# Computed values for crystals of space group P2/m that contain sulfur: mean nearest-neighbour distance and lattice parameter b

The table below covers 15 crystals of space group P2/m that contain sulfur. For each one it gives the mean nearest-neighbour distance and lattice parameter b as I computed them with PET-OMat-S+D3(BJ) in UPET.

| crystal | mean nearest-neighbour distance (Å) | b (Å) |
|---|---|---|
| W2SeS3 | 2.4264 | 3.18 |
| Mo2Se3S | 2.4605 | 3.24 |
| W2Se3S | 2.4699 | 3.25 |
| Hf3TiS8 | 2.4890 | 3.56 |
| ZrHf2TiS8 | 2.4926 | 3.56 |
| HfPtS4 | 2.4412 | 3.59 |
| ZrPtS4 | 2.4485 | 3.60 |
| HfSnS4 | 2.5483 | 3.62 |
| PtSnS4 | 2.4255 | 3.63 |
| ZrSnS4 | 2.5575 | 3.64 |
| HfSeS | 2.5827 | 3.66 |
| HfSnSe2S2 | 2.6042 | 3.70 |
| Sb4Se3S3 | 2.7428 | 3.96 |
| BiSbSe2S | 2.8192 | 4.03 |
| Bi2Se2S | 2.8290 | 4.11 |

Bi2Se2S has the largest mean nearest-neighbour distance in the table at 2.8290 Å, and PtSnS4 has the smallest mean nearest-neighbour distance at 2.4255 Å. As a rough trend, the entries with a larger lattice parameter b also have a larger mean nearest-neighbour distance. It doesn't hold for every pair. For PtSnS4 I get a lattice parameter b of 3.63 Å and a mean nearest-neighbour distance of 2.4255 Å, for W2Se3S a lattice parameter b of 3.25 Å and a mean nearest-neighbour distance of 2.4699 Å, so PtSnS4 has the larger lattice parameter b but its mean nearest-neighbour distance is smaller. A further case is ZrPtS4 against Hf3TiS8. Although ZrPtS4 has the larger lattice parameter b (3.60 Å vs. 3.56 Å), the mean nearest-neighbour distance of ZrPtS4 is smaller than that of Hf3TiS8, 2.4485 Å vs. 2.4890 Å.